For 10 point defects in crystals that contain boron, the change in volume per atom, density of states near the Fermi level and distance to the site's neighbours were calculated with PBE. The calculations were run in the unnamed plane-wave code, and the results are collected in the table.

| crystal | crystal structure | defect | change in volume (%) | DOS within 0.4 eV of the Fermi level (states/eV per atom) | mean distance to neighbours (Å) |
|---|---|---|---|---|---|
| AlGaInBSb4 | Cm | Ge-doped, cell of 32 atoms | 0.48 | 0.2 | 2.7595 |
| LuRuB4 | Pbam | 3.12% C | −0.38 | 0.2 | 1.7418 |
| NiB | Cmcm | 8.33% Cu | 0.92 | 0.3 | 2.2146 |
| Mo5B6 | Cmmm | 10% V | −1.12 | 0.4 | 2.3237 |
| LuNi2B2C | I4/mmm | Ag-doped, cell of 30 atoms | 2.78 | 0.4 | 2.2706 |
| ScNbB2 | Pmn2_1 | N-doped, cell of 32 atoms | −0.72 | 0.5 | 1.9344 |
| Re7B3 | P6_3mc | 8.33% S | 1.30 | 0.6 | 2.3201 |
| Ni2B | I4/mcm | Zn-doped, cell of 24 atoms | 1.41 | 0.6 | 2.5093 |
| Mo3B2 | P4/mbm | P-doped, cell of 30 atoms | 1.88 | 0.6 | 2.1313 |
| FeB | Pnma | 25% Co | −0.52 | 0.7 | 2.1180 |

No clear relation between density of states near the Fermi level and change in volume per atom is seen in this table.